The data set covers 9 crystals that contain tungsten. Their maximum lasting d-shell moment, Sommerfeld coefficient, maximum instantaneous d-shell moment and quasiparticle mass enhancement are computed values, from PBEsol+DMFT calculations run in w2dynamics. The calculations use structures previously relaxed with a different method, r2SCAN. The calculations assume a paramagnet at 600 K.

```
crystal           max. lasting moment of a d shell (μB)  Sommerfeld coefficient γ (mJ/(K²·mol of atoms))  max. instantaneous moment of a d shell (μB)  mass enhancement
TiV3W8 (P-4m2)                                    0.792                                              3.8                                         2.07               1.4
Ni4W (I4/m)                                       0.092                                              2.8                                         1.04               1.4
TiIrWMo (F-43m)                                   0.092                                              1.8                                         1.67               1.1
TaNbW2 (Heusler)                                  0.000                                              1.6                                         1.70               1.0
V2W3N5 (P-6m2)                                    0.156                                              1.3                                         1.73               1.1
NbWSiC (Pmm2)                                     0.055                                              1.1                                         1.68               1.0
Ta2NbWSi4 (Pmm2)                                  0.078                                              1.1                                         1.72               1.0
VWSi2C4 (P3m1)                                    0.076                                              0.8                                         1.67               1.1
Ta2WMoN4 (P3m1)                                   0.062                                              0.7                                         1.65               1.1
```

The values of maximum lasting d-shell moment span from 0.000 μB (TaNbW2) up to 0.792 μB (TiV3W8). Crystals with a larger maximum lasting d-shell moment generally also have a larger quasiparticle mass enhancement, although the pattern is not without exceptions. One counter-example is Ta2NbWSi4, whose maximum lasting d-shell moment of 0.078 μB is larger than the 0.062 μB of Ta2WMoN4. Even so, its quasiparticle mass enhancement is smaller, at 1.0 compared with 1.1.